Minimum optical phonon frequency and Poisson's ratio across crystals that contain ruthenium

We calculate the minimum optical phonon frequency and Poisson's ratio of 11 crystals that contain ruthenium with MACE-MPA-0 in MACE and collect the values in the table below.

```
crystal,structure,min. optical phonon at Γ (cm⁻¹),Poisson's ratio
IrRu3O8,C2/m,131.86,0.35
AlCdCoRu,P4mm,114.68,0.30
CoNiRu2,P3m1,113.42,0.27
Zr3Ru2MoSi3,Amm2,108.66,0.29
PtIrRuW,Pmm2,92.47,0.31
TiPtRu2Si4,Pm,86.58,0.31
Cu3Ru,P-6m2,78.87,0.34
Nb2PtRu,P4/mmm,70.38,0.35
PtRu5,P-6m2,68.74,0.27
SrHfRu2Si2,P4mm,68.72,0.30
ZrRu2W,P4/mmm,58.81,0.35
```

Knowing the Poisson's ratio tells us little about the minimum optical phonon frequency here.